### Values of minimum optical phonon frequency, maximum zone-centre phonon frequency without LO shift and effective electron mass in crystals that contain hydrogen

Below are 6 crystals that contain hydrogen with their minimum optical phonon frequency, maximum zone-centre phonon frequency without LO shift and effective electron mass, each calculated with PBEsol using CP2K.

```
crystal           structure  min. optical phonon at Γ (cm⁻¹)  max. phonon at Γ, no LO shift (cm⁻¹)  electron mass (mₑ)
KHBr2                I4/mcm                               37                                1104.7                 0.3
KHCl2                I4/mcm                               59                                1114.1                 0.4
BaAlGeH                P3m1                              111                                1203.4                 0.2
CaLiH3     cubic perovskite                              285                                1256.7                 0.5
Ca2AsH3O6             P-62m                               57                                3665.0                 0.4
Ca2H3NO6              P-62m                              133                                3677.3                 1.8
```

The table shows a tendency for the maximum zone-centre phonon frequency without LO shift to be higher when the effective electron mass is larger. Compared with BaAlGeH, KHBr2 has a larger effective electron mass (0.3 mₑ against 0.2 mₑ) and still a maximum zone-centre phonon frequency without LO shift that is lower (1104.7 cm⁻¹ against 1203.4 cm⁻¹). The table places Ca2H3NO6 at the top in effective electron mass with 1.8 mₑ and BaAlGeH at the bottom with 0.2 mₑ.